## Computed defect formation energy and maximum shift of a host atom for hydrogen interstitials

For 10 hydrogen interstitials, the table gives the defect formation energy and maximum shift of a host atom obtained from rev-vdW-DF2 calculations in VASP.

| crystal | crystal structure | defect | defect formation energy (eV) | max. shift of a host atom (Å) |
|---|---|---|---|---|
| TiTe2 | CdI2 type | H interstitial, cell of 28 atoms | 0.648 | 0.3 |
| WMoTe2Se2 | P-6m2 | H interstitial, cell of 25 atoms | 0.463 | 0.0 |
| BN | Fmm2 | H interstitial, cell of 25 atoms | 3.147 | 0.4 |
| ScGe2SbTe5 | P3m1 | H interstitial, cell of 37 atoms | 1.175 | 0.1 |
| FeRuCl6 | P-31m | H interstitial, cell of 25 atoms | 0.026 | 0.3 |
| Ni2SbTe2 | P6_3/mmc | H interstitial, cell of 31 atoms | 0.805 | 0.1 |
| CrTe2 | P-3m1 | H interstitial, cell of 28 atoms | 0.736 | 0.1 |
| Sb4Te5Se | C2/m | H interstitial, cell of 31 atoms | 1.156 | 0.2 |
| Tl4CdCl4O | I4/mmm | H interstitial, cell of 31 atoms | 0.703 | 0.6 |
| GeSnO2 | P4/nmm | H interstitial, −0.75% biaxial strain in the (001) plane, cell of 33 atoms | 1.243 | 0.4 |

- Among these crystals, the H interstitial in Tl4CdCl4O has the largest maximum shift of a host atom, at 0.6 Å, while the H interstitial in WMoTe2Se2 has the smallest, at 0.0 Å.
- Between the defect formation energy and the maximum shift of a host atom, no clear relation can be seen in these results.
- On average, the maximum shift of a host atom is 0.1 Å for the 6 crystals that contain tellurium and 0.4 Å for the rest.

Here every defect is neutral, and atoms are exchanged with the pure elements when the energies are computed.